Below you will find 8 crystals of space group P4/nmm, each with its Young's modulus, elastic constant C12 and lattice parameter a. These numbers were calculated, not measured: the method is PBE+D3(BJ), and the program is VASP.

```
crystal  Young's modulus (GPa)  C12 (GPa)  a (Å)
LaIO                      57.2       27.8   4.14
ZrSiTe                   144.5       50.2   3.69
LiBiSO                   103.7       62.8   3.89
ZrGeTe                   159.8       68.6   3.85
BiClO                     80.2       69.1   3.91
HfSiSe                   205.4       76.6   3.57
SnO                       65.4       82.6   3.84
HfSiO                    295.8      116.7   3.27
```

The highest Young's modulus belongs to HfSiO (295.8 GPa), and the lowest to LaIO (57.2 GPa). There is a tendency here: a larger lattice parameter a usually goes along with a lower Young's modulus. The trend is not followed by LiBiSO and SnO. The lattice parameter a of LiBiSO is larger (3.89 Å, against 3.84 Å for SnO), while the Young's modulus of LiBiSO, at 103.7 GPa, is higher than the 65.4 GPa of SnO. The crystals that contain silicon, 3 in all, have a mean Young's modulus of 215.2 GPa, while the other crystals have a mean of 93.3 GPa.